Distance to the site's neighbours and density of states near the Fermi level for a set of point defects in crystals that contain hafnium

The table lists the distance to the site's neighbours and density of states near the Fermi level of 7 point defects in crystals that contain hafnium, calculated with PBE in the unnamed plane-wave code.

```
crystal	crystal structure	defect	mean distance to neighbours (Å)	DOS within 0.4 eV of the Fermi level (states/eV per atom)
Hf2Ta3Nb3C8	Cm	6.25% O	2.358	0.297
HfN	rock salt	6.25% Zr	2.309	0.302
ZrHf3C4	Pmmm	Na-doped, cell of 32 atoms	2.441	0.260
HfTi7Si8	Pm	Zr-doped, cell of 32 atoms	2.703	0.410
HfTi3Si3Ge	Pm	Ta-doped, cell of 32 atoms	2.712	0.400
Hf5N5O2	C2/m	Ti-doped, cell of 36 atoms	2.126	0.117
HfTiSbP	P6_3mc	As-doped, cell of 32 atoms	2.605	0.378
```

A larger distance to the site's neighbours tends to go with a higher density of states near the Fermi level. One exception is Na-doped ZrHf3C4. Its distance to the site's neighbours is larger than that of HfN with 6.25% Zr, 2.441 Å against 2.309 Å, but its density of states near the Fermi level is lower, 0.260 states/eV per atom against 0.302 states/eV per atom. Averaged over the 3 crystals that contain titanium, the density of states near the Fermi level is 0.396 states/eV per atom, against 0.244 states/eV per atom for the others. The highest density of states near the Fermi level in the table belongs to Zr-doped HfTi7Si8, 0.410 states/eV per atom, the lowest to Ti-doped Hf5N5O2, 0.117 states/eV per atom.